Listed below are 15 crystals of the Cu3Au type together with their Drude plasma energy and lattice parameter a. These quantities were computed with PBEsol, and the calculations were run in GPAW 26.7.0.

```
crystal  Drude plasma energy (eV)   a (Å)
NbRh3                       5.648  3.8522
NaGe3                       9.666  4.2278
AlCu3                       8.888  3.6452
LuAl3                       6.108  4.1512
CuW3                        6.548  3.8836
TiPt3                       2.509  3.9011
RhIr3                       9.941  3.8184
Li3Ag                       6.175  4.0352
Pt3Rh                       8.199  3.8877
Rh3Ir                       9.484  3.8000
NbW3                        7.742  4.0384
Co3Cu                       6.627  3.5039
Au3Pt                       6.815  4.0577
LiAg3                       7.852  3.9988
AgRh3                       6.160  3.8569
```

Of all the entries, NaGe3 shows the largest lattice parameter a (4.2278 Å), while Co3Cu shows the smallest lattice parameter a (3.5039 Å). The values given here reveal no systematic dependence of the lattice parameter a on the Drude plasma energy. Among the crystals in the table, 3 contain copper. Their mean lattice parameter a is 3.6776 Å, compared with 3.9688 Å for the remainder.